### Computed band gap and density for crystals of space group R3

The table below lists band gap and density for 15 crystals of space group R3, calculated with WC in SIESTA 5.4.2. The mean atomic mass is not a calculated result. It follows directly from the formula.

| crystal | band gap (eV) | density (g/cm³) | mean atomic mass (u) |
|---|---|---|---|
| Li2TaNbO6 | 3.4 | 6.0 | 38 |
| NaLiTa2O6 | 4.5 | 6.8 | 49 |
| ScAl2BiO6 | 2.7 | 6.4 | 40 |
| NaLiBi2O6 | 0.9 | 6.6 | 54 |
| La5AlO9 | 3.8 | 6.1 | 58 |
| NaNb2CuO6 | 0.8 | 5.4 | 37 |
| Al3GaO6 | 4.5 | 4.6 | 25 |
| Co3PdSi4 | 0.0 | 7.2 | 49 |
| Zn4CdSnO6 | 1.5 | 6.2 | 49 |
| GaInBi2O6 | 2.9 | 8.6 | 70 |
| NaNb2AgO6 | 1.8 | 5.7 | 41 |
| GaIn2BiO6 | 1.5 | 7.8 | 60 |
| Pt4Pb7Sb | 0.0 | 12.7 | 196 |
| Al3GaSe6 | 0.6 | 5.0 | 62 |
| Li2ZnCdF6 | 4.0 | 4.6 | 31 |

As a rule, density and mean atomic mass go up together here: a higher density mostly comes with a higher mean atomic mass. ScAl2BiO6 goes against this: its density is higher than that of Al3GaSe6 (6.4 g/cm³ against 5.0 g/cm³), yet its mean atomic mass is lower (40 u against 62 u). Al3GaSe6 has the heavier atoms but is still less dense than ScAl2BiO6, because its atoms take up more room: 20.872 Å³ per atom against 10.446 Å³. Density is mean atomic mass over volume per atom, and the volume difference outweighs the mass difference. Another case of this kind concerns NaLiTa2O6 and La5AlO9. Of the two, NaLiTa2O6 has the higher density, 6.8 g/cm³ as opposed to 6.1 g/cm³, whereas its mean atomic mass is lower: 49 u against 58 u for La5AlO9. Although the atoms of La5AlO9 are heavier than those of NaLiTa2O6, they occupy more space (15.597 Å³ per atom against 11.982 Å³). Since density is mean atomic mass divided by volume per atom, the larger volume gives La5AlO9 the lower density.